### Shear modulus, formation energy and mean nearest-neighbour distance of crystals of four elements

All values of shear modulus, formation energy and mean nearest-neighbour distance in this table come from SevenNet-l3i5 calculations performed with SevenNet 0.13.0 on 16 crystals of four elements.

```
crystal     structure  shear modulus (GPa)  formation energy (eV/atom)  mean nearest-neighbour distance (Å)
Sr2CaHf3O9     P4/mmm                   92                      −3.328                                2.230
Sr4NbAsO8        C2/m                   48                      −2.470                                2.160
MgZn4HgO6          Cm                   30                      −1.387                                2.014
Zr2HfTiN2          Pm                   32                      −1.268                                2.181
Li4SnS3O       Cmc2_1                   18                      −1.210                                2.160
Na2Ta2S5O      I4/mmm                   35                      −1.127                                2.451
TaNbMo2P4        P3m1                   99                      −0.866                                2.495
Co3NiSi3Ge         R3                   63                      −0.496                                2.346
Re3MoTe4S4        R3m                   15                      −0.471                                2.499
NiPdPt2Ge4         Pm                   28                      −0.447                                2.467
ZrAg2PbTe4       Cmm2                    3                      −0.407                                2.859
V4Co4Si3Ge      P-43m                   39                      −0.396                                2.360
AlGa2In2P5        R3m                   35                      −0.361                                2.412
Mn2ZnNi4Si       R-3m                   35                      −0.311                                2.420
Mn2CdNi4Si       R-3m                   35                      −0.223                                2.419
AlIn2B2P5          Cm                   32                      −0.184                                2.114
```

With 99 GPa, TaNbMo2P4 shows the highest shear modulus in the table, while the lowest shear modulus, 3 GPa, belongs to ZrAg2PbTe4. For these entries, knowing the formation energy does not allow the shear modulus to be judged in any clear way.